The volume per atom, elastic constant C13 and elastic constant C12 in the following table are calculated values. They were obtained with PBEsol in VASP 6.6.1 for 9 crystals that contain sulfur.

| crystal | structure | volume per atom (Å³) | C13 (GPa) | C12 (GPa) |
|---|---|---|---|---|
| AlGaAg2S4 | I-4 | 20.793 | 63.97 | 66 |
| Zn4TeSe2S | P-42m | 22.893 | 51.74 | 52 |
| SnS | WC type | 23.227 | 47.78 | 38 |
| Hg3Te2S | I-4m2 | 31.415 | 40.78 | 29 |
| Pb2TeS | R-3m | 29.322 | 40.21 | 27 |
| NaLaS2 | R-3m | 24.758 | 23.91 | 30 |
| SiS2 | P4_12_12 | 21.439 | 17.04 | 7 |
| RbKS | P4/nmm | 32.636 | 14.23 | 5 |
| HgPtS2 | P3m1 | 22.583 | 12.39 | 37 |

As a tendency, a crystal with a higher elastic constant C12 also has a higher elastic constant C13. One exception is HgPtS2, whose elastic constant C12 of 37 GPa is higher than the 27 GPa of Pb2TeS, whilst its elastic constant C13, 12.39 GPa, is lower than 40.21 GPa.